# Minimum optical phonon frequency and longitudinal speed of sound for a set of crystals that contain silver

The table covers 7 crystals that contain silver. Each row gives minimum optical phonon frequency and longitudinal speed of sound as calculated with PET-OMat-S, using UPET.

| crystal | structure | min. optical phonon at Γ (cm⁻¹) | longitudinal speed of sound (km/s) |
|---|---|---|---|
| LiAg3Cl4 | P-43m | 25 | 2.974 |
| CuAg5Sn2 | Pmm2 | 31 | 3.107 |
| Ag3PbP7 | P2_1/m | 35 | 3.793 |
| Co2Cu2Ag | R3m | 54 | 4.782 |
| Y2MgNiAg | Cmmm | 61 | 4.035 |
| Cu3Ag | Pmmn | 72 | 4.182 |
| AgMo | P2_1/m | 94 | 4.630 |

Of all the crystals here, Co2Cu2Ag comes out with the highest longitudinal speed of sound (4.782 km/s), while LiAg3Cl4 has the lowest (2.974 km/s). As a rule, though not a strict one, a crystal with a higher minimum optical phonon frequency also has a higher longitudinal speed of sound. Compare Cu3Ag with Co2Cu2Ag. The minimum optical phonon frequency is 72 cm⁻¹ for Cu3Ag and 54 cm⁻¹ for Co2Cu2Ag. The longitudinal speed of sound is 4.182 km/s and 4.782 km/s. So Cu3Ag has the higher minimum optical phonon frequency and yet the lower longitudinal speed of sound.